# Table of elastic constant C11, band gap and elastic constant C12 for crystals that contain antimony

VASP was used with PBE to calculate the elastic constant C11, band gap and elastic constant C12 of 6 crystals that contain antimony. The table gives the results.

```
crystal      structure  C11 (GPa)  band gap (eV)  C12 (GPa)
NaMgSb          P4/nmm         62           1.04        6.0
BaIn2SbP        P6_3mc         66           0.45       21.5
Al2GaInSb4       P-4m2         85           0.28       17.8
AgSb3       Cu3Au type         48           0.00       64.5
LiPd2Sb        Heusler        122           0.00       98.8
LaSb2As3         P-6m2         85           0.00       41.0
```

Crystals with a larger band gap mostly have a lower elastic constant C12. BaIn2SbP and Al2GaInSb4 break the tendency. With 0.45 eV, the band gap of BaIn2SbP is larger than the 0.28 eV of Al2GaInSb4. Its elastic constant C12, 21.5 GPa, is higher than the 17.8 GPa of Al2GaInSb4.